### The energy above the bulk and band gap of sheets that contain oxygen, as calculated

The table lists energy above the bulk and band gap for 7 sheets that contain oxygen. I calculated every value with PBE+D3(BJ), running Quantum ESPRESSO.

```
crystal	form	energy above the bulk (J/m²)	band gap (eV)
CdSn5O6	single layer	0.55	1.576
K2Pb3C3O9F2	2 layers	0.53	3.128
CdSn3O4	2 layers	0.66	0.577
AgNO2	single layer	0.41	1.302
MgSnI2O2	2 layers	0.41	0.000
Li4I2O	single layer	0.41	4.495
CaH2O2	3 layers	0.53	3.731
```

Li4I2O has the largest band gap in the table, at 4.495 eV, and MgSnI2O2 the smallest, at 0.000 eV. Between the energy above the bulk and the band gap there is no clear connection in these results. A mean band gap of 0.718 eV holds for the 3 crystals that contain tin, compared with 3.164 eV for the others.